Here we look at 9 crystals that contain cadmium. For each one, the formation energy and volume per atom were computed with PBEsol, using VASP, and the results are collected in the table.

| crystal | formation energy (eV/atom) | volume per atom (Å³) |
|---|---|---|
| SrHfZnCd3Sb4 (Pm) | -0.22 | 25.5 |
| CdCoO2 (P-4m2) | -0.78 | 13.4 |
| Cd4HgTe2Se3 (Cm) | -0.41 | 30.7 |
| MgCd2HgTe4 (I-4) | -0.42 | 34.1 |
| CdAgAuSiS4 (I-4) | -0.38 | 21.4 |
| Cd2Bi2O7 (Fd-3m) | -0.96 | 13.9 |
| CdBi2O6 (Pmn2_1) | -0.86 | 14.3 |
| Zn2Ga2CdO6 (R3m) | -1.56 | 11.8 |
| CdHg2Te2S (Imm2) | -0.24 | 31.2 |

Scanning the formation energy column, you will find the largest value for SrHfZnCd3Sb4, at -0.22 eV/atom, and the smallest for Zn2Ga2CdO6, at -1.56 eV/atom. There is a tendency here, though not a strict law. A larger volume per atom generally goes with a higher formation energy. MgCd2HgTe4 and SrHfZnCd3Sb4 run against this tendency. MgCd2HgTe4 has the larger volume per atom of the two (34.1 Å³ and 25.5 Å³), while its formation energy is lower (-0.42 eV/atom and -0.22 eV/atom). The 4 crystals that contain oxygen have a mean formation energy of -1.04 eV/atom. For the others the mean is -0.33 eV/atom.